## Exercise: volume per atom and density for a set of crystals that contain oxygen

The volume per atom and density of 7 crystals that contain oxygen appear in the table that follows. They come from calculations with PBE, carried out in the unnamed code. The mean atomic mass column is obtained from the formula alone, not from the computed results.

```
crystal            mean atomic mass (u)  volume per atom (Å³)  density (g/cm³)
BaTa3O2 (P6/mmm)                  118.7                 20.28             9.72
YZr2O2 (P6/mmm)                    60.7                 18.15             5.55
NaTa3O2 (P4/mmm)                   99.6                 15.28            10.83
Hf4O3 (P-3m1)                     108.9                 13.67            13.22
Mg2Cd3O5 (I4/mmm)                  46.6                 12.26             6.31
RuWO4 (P2/m)                       58.2                 11.09             8.71
CoO (WC type)                      37.5                  9.43             6.60
```

Looking down the volume per atom column, the values run from 9.43 Å³ for CoO up to 20.28 Å³ for BaTa3O2. As a general tendency, where the mean atomic mass is higher, the volume per atom is larger too. Compare Hf4O3 with YZr2O2: Hf4O3 has the higher mean atomic mass, 108.9 u as against 60.7 u, and yet its volume per atom (13.67 Å³) is smaller than that of YZr2O2 (18.15 Å³).